Calculated formation energy and band gap for crystals of three elements

This table covers 10 crystals of three elements. Their formation energy and band gap come from r2SCAN calculations run in GPAW 26.7.0. Of the quantities shown, the mean atomic mass is the one set by the formula alone.

```
crystal	structure	formation energy (eV/atom)	mean atomic mass (u)	band gap (eV)
AuSn2Pb2	Ccc2	-0.009	170	0.00
TlPbI3	Pnma	-0.910	158	2.67
Ta3WC2	P-3m1	-0.564	125	0.00
PdPtS2	I4_122	-0.518	91	0.17
Ge2SnSe3	P4/mmm	-0.202	83	0.00
Ta3NbC5	Cm	-0.254	77	0.00
Ta2NiO6	P4_2/mnm	-2.690	57	2.48
Al3Cu2Ag	P2/m	-0.078	53	0.00
Na2PtH4	I4/mmm	-0.448	35	2.53
MgZn2O3	Imm2	-2.029	34	1.99
```

In most pairs, the crystal with the higher formation energy has the smaller band gap. Compare TlPbI3 with Ta2NiO6: the formation energy is -0.910 eV/atom against -2.690 eV/atom, while the band gap is 2.67 eV against 2.48 eV, so TlPbI3 has the larger band gap despite the higher formation energy.